# Crystals that contain oxygen: minimum direct gaps

Given: the minimum direct gaps of 8 crystals that contain oxygen, as calculated with HSE06 in the unnamed code. The structures had been relaxed beforehand with a different method, r2SCAN+rVV10. The mean atomic mass follows directly from the formula and is not a calculated value.

| crystal | structure | mean atomic mass (u) | minimum direct gap (eV) |
|---|---|---|---|
| PtIClO8 | R3 | 44 | 1.154 |
| AgPbBrO | P4/nmm | 103 | 1.187 |
| NiO2 | CdI2 type | 30 | 2.724 |
| PbO | P6_3mc | 112 | 2.825 |
| ZnMoO4 | C2/c | 38 | 4.218 |
| MoO3 | P2_1/m | 36 | 4.239 |
| CO2 | rutile | 15 | 8.953 |
| CO2 | Cmce | 15 | 9.047 |

- Crystals with a higher mean atomic mass mostly have a smaller minimum direct gap.
- The tendency does not hold for PbO against PtIClO8. With a mean atomic mass of 112 u against 44 u, PbO still has a minimum direct gap of 2.825 eV, which is larger than the 1.154 eV of PtIClO8.
- Another exception follows from ZnMoO4 and NiO2. Although ZnMoO4 has a higher mean atomic mass (38 u, against 30 u for NiO2), its minimum direct gap is larger: 4.218 eV against 2.724 eV.
- The minimum direct gap ranges from 1.154 eV for PtIClO8 to 9.047 eV for CO2 (Cmce).